The table listed the minimum optical phonon frequency, effective hole mass and minimum direct gap of 11 crystals that contain phosphorus, calculated with PBE in the unnamed code. The mean atomic mass was not a calculated result. It followed directly from the chemical formula.

```
crystal	structure	min. optical phonon at Γ (cm⁻¹)	hole mass (mₑ)	mean atomic mass (u)	minimum direct gap (eV)
SnPN3	Amm2	-54.56	0.902	38	1.4
Ti2GaNi2P	R3m	138.48	0.856	52	0.5
AsPS4	I-4	18.11	0.734	39	1.2
Li4CdP2	R-3m	56.19	0.644	29	1.4
AsPO4	Cmcm	-230.52	0.576	28	1.5
NaSnP	P6_3mc	32.47	0.447	58	1.0
Al2B3P2N3	Cm	-110.50	0.439	19	1.6
GaB5P6	P31m	159.27	0.338	26	1.2
B4P3N	R3m	173.49	0.325	19	0.9
Ca4BiPO	I4mm	76.95	0.292	59	1.2
AlGa3As2P2	Cm	65.84	0.190	56	1.0
```

Crystals with a larger minimum direct gap tended to have a lower minimum optical phonon frequency. The tendency did not hold for GaB5P6 and NaSnP. With a larger minimum direct gap (1.2 eV against 1.0 eV), GaB5P6 nevertheless had the higher minimum optical phonon frequency of the two (159.27 cm⁻¹ against 32.47 cm⁻¹). Li4CdP2 and AsPS4 likewise did not follow the tendency: with 1.4 eV against 1.2 eV, Li4CdP2 had the larger minimum direct gap, while its minimum optical phonon frequency was higher, at 56.19 cm⁻¹ against 18.11 cm⁻¹ for AsPS4. The minimum optical phonon frequency ranged from -230.52 cm⁻¹ for AsPO4 to 173.49 cm⁻¹ for B4P3N. Where the table gave a negative phonon frequency, that frequency was imaginary, and the structure was therefore not stable in this form.